Using FLEUR with LDA, net spin moment per atom and density of states near the Fermi level were calculated for 10 films with (001) faces. The table gives the results. All calculations start from structures relaxed with PBE.

| crystal | crystal structure | film | net moment per atom (μB) | DOS within 0.2 eV of the Fermi level (states/eV per atom) |
|---|---|---|---|---|
| Fe(001) | fcc | 3.5 Å | 2.680 | 1.05 |
| InNi2(001) | – | 7 Å, Ni at the surface | 0.000 | 1.19 |
| Cr3SbP2(001) | – | 9 Å, Sb at the surface | 0.384 | 0.95 |
| Ti3Al2Cu(001) | P2/m | 20.4 Å | 0.000 | 1.19 |
| Ni2Pt3(001) | – | 10 Å, Ni at the surface | 0.489 | 1.88 |
| Fe2Ag3(001) | – | 10 Å, Fe at the surface | 1.234 | 1.34 |
| Cr5Ni2(001) | – | 10 Å, Ni at the surface | 0.000 | 1.34 |
| Ni(001) | fcc | 10.5 Å | 0.646 | 1.81 |
| Fe2CoNi(001) | Cmcm | 4.1 Å | 1.989 | 1.00 |
| Ni2Ag3(001) | – | 10 Å, Ni at the surface | 0.211 | 1.70 |

The 3 crystals that contain iron have a mean net spin moment per atom of 1.968 μB. The others average 0.247 μB. For these entries, density of states near the Fermi level and net spin moment per atom appear unrelated.